The table below lists the mean nearest-neighbour distance, minimum optical phonon frequency and maximum zone-centre phonon frequency without LO shift of 17 crystals of space group R3m, calculated with PBEsol in VASP.

| crystal | mean nearest-neighbour distance (Å) | min. optical phonon at Γ (cm⁻¹) | max. phonon at Γ, no LO shift (cm⁻¹) |
|---|---|---|---|
| VGa3O7 | 1.80 | 40.0 | 996.5 |
| Mg3Al2O6 | 1.92 | 82.0 | 740.0 |
| SrAsH | 1.95 | 121.3 | 1868.8 |
| Ga3In2N5 | 1.99 | 58.5 | 696.5 |
| In2O3 | 2.13 | 90.6 | 593.2 |
| CdHgO2 | 2.21 | 20.7 | 446.2 |
| Y2AlInN4 | 2.28 | 90.2 | 616.6 |
| GaSbP6 | 2.32 | 79.4 | 387.2 |
| Zn4CdSeS4 | 2.35 | 35.5 | 340.5 |
| BePbSeS | 2.41 | 27.7 | 578.0 |
| Al5SbAs4 | 2.48 | 42.1 | 378.9 |
| Cd2AsI | 2.66 | 28.9 | 208.7 |
| ScInS2 | 2.69 | 47.4 | 314.0 |
| In5Sb3As2 | 2.72 | 24.2 | 205.3 |
| NaPTeSe | 2.74 | 93.4 | 301.9 |
| GeSnTeSe | 2.85 | 71.3 | 164.1 |
| NaBiSeS | 2.87 | 83.0 | 222.7 |

The largest mean nearest-neighbour distance in the table belongs to NaBiSeS (2.87 Å), the smallest to VGa3O7 (1.80 Å). The table shows a tendency for the mean nearest-neighbour distance to be smaller in crystals whose maximum zone-centre phonon frequency without LO shift is higher. The trend does not hold for BePbSeS and GaSbP6. Although the maximum zone-centre phonon frequency without LO shift of BePbSeS is higher, at 578.0 cm⁻¹ compared with 387.2 cm⁻¹, its mean nearest-neighbour distance is larger: 2.41 Å against 2.32 Å.